# Crystals of space group Amm2: formation energy, volume per atom and band gap

This table holds formation energy, volume per atom and band gap for 10 crystals of space group Amm2. The values come from PBE+D3(BJ) calculations run in GPAW 26.7.0.

| crystal | formation energy (eV/atom) | volume per atom (Å³) | band gap (eV) |
|---|---|---|---|
| TiMoN2F4 | -1.911 | 14.97 | 1.72 |
| BaZrTe6 | -0.707 | 30.20 | 0.00 |
| AlB5P6 | 0.154 | 16.34 | 0.00 |
| MgCd3S4 | -0.901 | 24.25 | 1.55 |
| LaYTe6 | -1.032 | 29.88 | 0.00 |
| B5SbP6 | 0.433 | 16.22 | 0.00 |
| MgHg3S4 | -0.558 | 25.04 | 0.30 |
| MgZn3S4 | -1.032 | 20.12 | 2.33 |
| MgZn2CdO4 | -1.588 | 13.61 | 0.76 |
| VAlAs2I2 | -0.216 | 25.23 | 0.00 |

Replacing one element by its heavier group neighbours, as in MgZn3S4 2.33 eV, MgCd3S4 1.55 eV, MgHg3S4 0.30 eV, decreases the band gap each time. In most pairs, the crystal with the larger band gap has the lower formation energy. The tendency does not hold for MgHg3S4 and LaYTe6. The band gap of MgHg3S4 is larger, at 0.30 eV against 0.00 eV, but its formation energy is higher: -0.558 eV/atom against -1.032 eV/atom. For the 3 crystals that contain sulfur, the mean band gap is 1.39 eV. For all other crystals it is 0.35 eV.